# The mean nearest-neighbour distance and surface energy of films that contain strontium

The table below lists the mean nearest-neighbour distance and surface energy of 17 films that contain strontium, all calculated with SevenNet-0 in SevenNet.

\begin{tabular}{lrrrr}
\hline
crystal & crystal structure & film & mean nearest-neighbour distance (Å) & surface energy (J/m²) \\
\hline
SrCd(110) & CsCl type & 16.9 Å & 3.4417 & 0.26 \\
SrBi3(111) & Cu3Au type & 14.4 Å & 3.3976 & 0.21 \\
SrCaTeS(11-20) & R3m & 6.6 Å & 2.9093 & 0.61 \\
SrCu2Sb2(110) & P4/nmm & 9.0 Å & 2.7174 & 0.43 \\
BaSrI2F2(010) & P2\_1/m & 6.8 Å & 2.6787 & 0.26 \\
SrPd2As2(100) & I4/mmm & 8.7 Å & 2.6353 & 0.47 \\
Sr2SO(11-20) & R-3m & 5.9 Å & 2.5900 & 0.77 \\
SrFe2As2(101) & I4/mmm & 11.1 Å & 2.4802 & 0.87 \\
SrF2(110) & fluorite & 10.2 Å & 2.4760 & 0.63 \\
SrPbF4(11-20) & R-3m & 6.2 Å & 2.4670 & 0.45 \\
Sr2ZnCu2S2O2(100) & I4/mmm & 6.0 Å & 2.2529 & 0.65 \\
BaSrZr2O6(100) & I-42m & 11.6 Å & 2.1703 & 1.01 \\
Sr2ScBiO6(11-20) & R-3 & 8.7 Å & 2.1402 & 0.90 \\
Sr2TiO4(100) & I4/mmm & 9.7 Å & 2.1026 & 0.95 \\
Sr2ZrHfO6(100) & I4/m & 5.7 Å & 2.0976 & 0.90 \\
Sr2CuO3(100) & Immm & 3.6 Å & 2.0957 & 0.73 \\
SrCu2O3(100) & Pmmn & 4.0 Å & 1.9813 & 0.80 \\
\hline
\end{tabular}

The surface energy spans the range from 0.21 J/m² for SrBi3(111) to 1.01 J/m² for BaSrZr2O6(100). On the whole, crystals with a larger mean nearest-neighbour distance have a lower surface energy, though the rule is not strict. The comparison of BaSrZr2O6(100) with SrCu2O3(100) goes against the trend. With 2.1703 Å to 1.9813 Å, BaSrZr2O6(100) has the larger mean nearest-neighbour distance, but with 1.01 J/m² to 0.80 J/m², its surface energy is the higher of the two. A further exception comes from Sr2SO(11-20) and SrPbF4(11-20). The mean nearest-neighbour distance of Sr2SO(11-20) is larger, 2.5900 Å compared with 2.4670 Å, but its surface energy of 0.77 J/m² is higher than the 0.45 J/m² found for SrPbF4(11-20).